# Computed density and volume per atom for a set of crystals of four elements

This section collects the density and volume per atom of 15 crystals of four elements. Every value was obtained from PET-OMat-S calculations carried out in UPET 0.3.1.

```
crystal	structure	density (g/cm³)	volume per atom (Å³)
SrHfBi4Sb2	P-4m2	9.4	29.79
AlCoCu4Ag2	Pmm2	8.5	13.64
Hf2GeSnO8	Cmm2	7.8	11.93
Zr2Hf3Ti2Si5	C2	7.5	17.67
Al2CoNi2Ge	P4mm	6.9	12.14
Ba2ZrVO6	P4/mmm	6.1	14.00
La2ScAlO6	P4/mmm	6.0	12.32
Mg3Pb3Se4S2	P4mm	5.9	25.18
GaIn2BiSb2	Imm2	5.8	35.59
CaZn2AsP	P3m1	4.5	20.41
Al2Cu2Se3S	C2	4.4	21.22
Al2GaBN4	Aem2	4.1	9.58
Al2GaB2N5	R3m	4.0	9.01
NaLiTi4O8	F-43m	3.6	11.37
K4MnZnTe4	I222	3.5	37.12
```

Of the crystals listed, K4MnZnTe4 has the largest volume per atom (37.12 Å³), while the smallest volume per atom belongs to Al2GaB2N5 (9.01 Å³). The volume per atom and the density do not appear to be related in any consistent way for these crystals. The relation used throughout is simple: density is mean atomic mass over volume per atom. In units of u and Å³, this quotient times 1.6605 is the density in g/cm³. Separating the table into the 6 crystals that contain aluminium and the rest gives mean values of the volume per atom of 12.98 Å³ and 22.56 Å³ respectively.